# Crystals of space group I-42d: elastic constant C13, Debye temperature and lattice parameter c

The following table brings together 13 crystals of space group I-42d, with elastic constant C13, Debye temperature and lattice parameter c for each, as calculated with r2SCAN in the program GPAW 26.7.0.

| crystal | C13 (GPa) | elastic Debye temperature (K) | c (Å) |
|---|---|---|---|
| AlAuTe2 | 47.55 | 190.5 | 12.2390 |
| GaAgTe2 | 39.55 | 188.1 | 12.1100 |
| CdSnAs2 | 44.61 | 234.2 | 12.0186 |
| ZnSnAs2 | 46.30 | 289.8 | 11.7482 |
| ZnCdSe2 | 49.73 | 226.7 | 11.6479 |
| CdSnP2 | 52.43 | 291.5 | 11.5879 |
| GaAlAs2 | 54.20 | 372.6 | 11.3678 |
| InAgS2 | 53.75 | 197.3 | 11.3151 |
| CdGeP2 | 58.92 | 344.0 | 10.8462 |
| BeSiAs2 | 53.20 | 485.6 | 10.6622 |
| MgGeP2 | 58.89 | 405.1 | 10.6266 |
| GaCuS2 | 71.28 | 370.5 | 10.5506 |
| NaGaSe2 | 27.93 | 169.1 | 9.5737 |

The Debye temperature spans a range from 169.1 K for NaGaSe2 up to 485.6 K for BeSiAs2. As a rule, crystals with a higher Debye temperature here also have a higher elastic constant C13, though the pattern is not without exceptions. The trend does not always hold. BeSiAs2 has a higher Debye temperature than CdGeP2 (485.6 K against 344.0 K), yet its elastic constant C13 is lower: 53.20 GPa compared with 58.92 GPa.